We calculated the electron affinity and band gap of 11 films that contain bromine. The method was PBEsol. The program was GPAW. The results are collected in the table below.

| crystal | crystal structure | film | electron affinity (eV) | band gap (eV) |
|---|---|---|---|---|
| AgBr(110) | – | 14 Å, Ag at the surface | 4.78 | 0.6 |
| Ag3IBr2(110) | I4/mmm | 8.7 Å | 4.41 | 0.8 |
| RbAg2Br3(001) | – | 10 Å, Ag at the surface | 5.49 | 1.3 |
| Rb2SnBr6(111) | Fm-3m | 6.1 Å | 4.68 | 1.7 |
| YTlBr4(010) | Cmmm | 20.9 Å | 3.66 | 2.8 |
| KBrO4(001) | I4_1/a | 13.0 Å | 4.50 | 3.1 |
| Cs3I2Br(110) | P4/mmm | 6.3 Å | 1.44 | 3.7 |
| KBrF6(11-20) | R-3 | 11.3 Å | 4.77 | 3.7 |
| CsSrBr3(001) | Pnma | 4.0 Å | 2.22 | 3.9 |
| Cs3H3Br2F4(100) | – | 9 Å, Br at the surface | 2.27 | 4.0 |
| Na5Br2Cl3(100) | C2/m | 4.5 Å | 1.87 | 4.7 |

The band gap and the electron affinity tend to move in opposite directions. Where the band gap is larger, the electron affinity is usually smaller. A few crystals may not follow this. The trend has exceptions, and KBrF6(11-20) and Ag3IBr2(110) are one example. KBrF6(11-20) has a larger band gap than Ag3IBr2(110) (3.7 eV versus 0.8 eV). Still, the electron affinity of KBrF6(11-20) is larger (4.77 eV versus 4.41 eV). Likewise, Cs3H3Br2F4(100) and Cs3I2Br(110) do not fit the tendency. The band gap of Cs3H3Br2F4(100), 4.0 eV, is larger than the 3.7 eV of Cs3I2Br(110). Even so, Cs3H3Br2F4(100) has the larger electron affinity. Its value is 2.27 eV, while Cs3I2Br(110) has 1.44 eV. The electron affinity is largest for RbAg2Br3(001). Its value is 5.49 eV. The electron affinity is smallest for Cs3I2Br(110). Its value is 1.44 eV. Now split the table into two groups. 3 crystals contain caesium. Their mean electron affinity is 1.98 eV. The remaining crystals have a mean electron affinity of 4.27 eV.